Listed here are the effective hole mass, effective electron mass and layer spacing of 9 sheets that contain sulfur, each value calculated with PBE+D3(BJ) in GPAW.

| crystal | form | hole mass (mₑ) | electron mass (mₑ) | layer spacing (Å) |
|---|---|---|---|---|
| Bi2Sb2Te2Se3S | 2 layers | 0.761 | 0.11 | 9.6289 |
| Sb2S3 | 3 layers | 1.965 | 0.15 | 9.0842 |
| Ga2In2Se3S | 2 layers | 2.366 | 0.15 | 8.1233 |
| GeS2 | 3 layers | 0.698 | 0.24 | 5.4533 |
| SiPbCS | 2 layers | 0.457 | 0.24 | 7.8858 |
| Bi2S3 | 2 layers | 3.910 | 0.26 | 9.1768 |
| ZrHf3Se7S | 2 layers | 0.185 | 0.33 | 6.0667 |
| ZrHfSe2S2 | 2 layers | 0.188 | 0.38 | 5.9319 |
| PtSnS4 | 3 layers | 0.903 | 0.64 | 5.3375 |

The layer spacing and the effective electron mass tend to move in opposite directions, with some exceptions. I note Bi2S3 and Ga2In2Se3S as one departure from the rule. The layer spacing of Bi2S3 (9.1768 Å) is larger than that of Ga2In2Se3S (8.1233 Å), and still its effective electron mass, 0.26 mₑ, is larger than 0.15 mₑ.